**Computed effective electron mass, mean nearest-neighbour distance, density and band gap for crystals that contain bromine**

I've put the effective electron mass, mean nearest-neighbour distance, density and band gap of 8 crystals that contain bromine into the table below. The figures come from PBE+D3(BJ) calculations run in Quantum ESPRESSO.

| crystal | electron mass (mₑ) | mean nearest-neighbour distance (Å) | density (g/cm³) | band gap (eV) |
|---|---|---|---|---|
| CsBr (CsCl type) | 0.31 | 3.725 | 4.44 | 4.49 |
| Cs2TeBr6 (Fm-3m) | 0.41 | 2.989 | 4.40 | 1.95 |
| CdHgBr4 (C2/m) | 0.29 | 2.809 | 5.92 | 1.75 |
| Na2CuBr2Cl (P3m1) | 0.31 | 2.742 | 3.86 | 1.58 |
| BiSbBr2O2 (Imma) | 0.39 | 2.539 | 7.06 | 1.65 |
| AuBr (I4_1/amd) | 0.18 | 2.438 | 8.24 | 1.74 |
| InBrO (Pmmn) | 0.26 | 2.327 | 5.41 | 2.08 |
| SiPBr (Ima2) | 0.50 | 2.261 | 2.93 | 0.97 |

SiPBr has the largest effective electron mass in the table, at 0.50 mₑ, and AuBr the smallest, at 0.18 mₑ. In most cases a larger effective electron mass goes with a lower density, although there are exceptions. There are exceptions, such as BiSbBr2O2 compared with InBrO. The effective electron mass is larger for BiSbBr2O2, at 0.39 mₑ rather than 0.26 mₑ, and yet the density is higher, at 7.06 g/cm³ rather than 5.41 g/cm³.